## Crystals that contain oxygen: maximum zone-centre phonon frequency without LO shift and shear modulus

The maximum zone-centre phonon frequency without LO shift and shear modulus in this table were calculated for 9 crystals that contain oxygen with CHGNet 0.3.0. The calculations were run in the chgnet package.

| crystal | structure | max. phonon at Γ, no LO shift (cm⁻¹) | shear modulus (GPa) |
|---|---|---|---|
| HfWSi2O8 | Pm | 880 | 78.1 |
| Mn4ZnO8 | C2/m | 505 | 23.6 |
| Mg3CdO4 | Pm | 514 | 26.9 |
| Li2NbBiO6 | R3 | 733 | 53.3 |
| BaCaMn2O6 | P4/mmm | 396 | 23.8 |
| TaSO | Cmmm | 544 | 35.5 |
| HfGeO4 | Pmn2_1 | 758 | 81.2 |
| Sr3HfSn2O9 | P4/mmm | 755 | 72.1 |
| Ga2MoO6 | P4_2/mnm | 737 | 64.3 |

- HfGeO4 shows the highest shear modulus in the table (81.2 GPa), while the lowest belongs to Mn4ZnO8 (23.6 GPa).
- As a rule, though with some exceptions, the crystals with the higher shear moduli also have the higher maximum zone-centre phonon frequencies without LO shift.
- BaCaMn2O6 goes against this trend. Its shear modulus is higher than that of Mn4ZnO8, 23.8 GPa against 23.6 GPa. Yet its maximum zone-centre phonon frequency without LO shift is lower, 396 cm⁻¹ against 505 cm⁻¹.
- Averaged over the 3 crystals that contain hafnium, the shear modulus is 77.1 GPa, compared with 37.9 GPa for the rest.